Using MACE 0.3.16 with MACE-MPA-0+D3(BJ), the longitudinal speed of sound, mean nearest-neighbour distance and bulk modulus were calculated for 9 crystals of four elements, and the table below presents them side by side.

```
crystal,structure,longitudinal speed of sound (km/s),mean nearest-neighbour distance (Å),bulk modulus (GPa)
Y2Sc9GaN12,C2/m,8.87,2.22,191
YSc4In2N7,Cm,7.67,2.25,182
AlGaCu2O4,P-3m1,6.66,1.89,163
Zr3TiNi4Ge4,P-43m,5.95,2.47,156
Sc2AlGaO6,R-3,7.59,1.94,154
ScAgPt3O8,R3m,4.58,2.06,145
Sr2TiPbO6,Fm-3m,6.11,2.16,143
CsScHf2O6,Amm2,5.45,2.11,136
LiNbSO,C2/m,6.32,2.18,115
```

Of all the crystals in the table, Y2Sc9GaN12 has the highest longitudinal speed of sound, at 8.87 km/s, whereas ScAgPt3O8 has the lowest longitudinal speed of sound, at 4.58 km/s. A general trend links the two properties, in that a higher longitudinal speed of sound usually comes with a higher bulk modulus. LiNbSO and ScAgPt3O8 run against this tendency. LiNbSO has the higher longitudinal speed of sound (6.32 km/s against 4.58 km/s), while its bulk modulus of 115 GPa is lower than the 145 GPa of ScAgPt3O8. Grouping the table in two, the 3 crystals that contain gallium reach a mean longitudinal speed of sound of 7.71 km/s, and the other crystals one of 6.01 km/s.